I have now computed elastic constant C11, formation energy and volume per atom for 10 crystals that contain sulfur with rev-vdW-DF2, running VASP 6.6.1, and the results are collected in the following table. Unlike the other columns, the mean atomic mass needs no calculation beyond the formula.

```
crystal   structure  C11 (GPa)  formation energy (eV/atom)  volume per atom (Å³)  mean atomic mass (u)
WMoSe2S2       P3m1        208                       -0.80                 19.14                  83.6
TaS2      CdI2 type        176                       -1.18                 19.09                  81.7
Zr2Se3S       P-3m1        116                       -1.45                 24.54                  75.2
WMoS4         P-6m2        234                       -1.00                 17.91                  68.0
ZrSeS         P-3m1        117                       -1.36                 23.77                  67.4
ZnSnS2          R3m         81                       -0.56                 24.87                  62.1
Zr2SeS3       P-3m1        128                       -1.62                 23.15                  59.6
ZrS2      CdI2 type        135                       -1.71                 22.38                  51.8
ZrSO           P3m1        245                       -2.54                 17.10                  46.4
Al2SeS          R3m        101                       -0.86                 23.37                  41.2
```

The elastic constant C11 ranges from 81 GPa for ZnSnS2 to 245 GPa for ZrSO. As far as I can see, the elastic constant C11 tends to run against the volume per atom: where the volume per atom is larger, the elastic constant C11 is usually lower. The trend does not hold for WMoSe2S2 and TaS2. Although the volume per atom of WMoSe2S2 is larger (19.14 Å³ compared with 19.09 Å³), its elastic constant C11 of 208 GPa is higher than the 176 GPa of TaS2.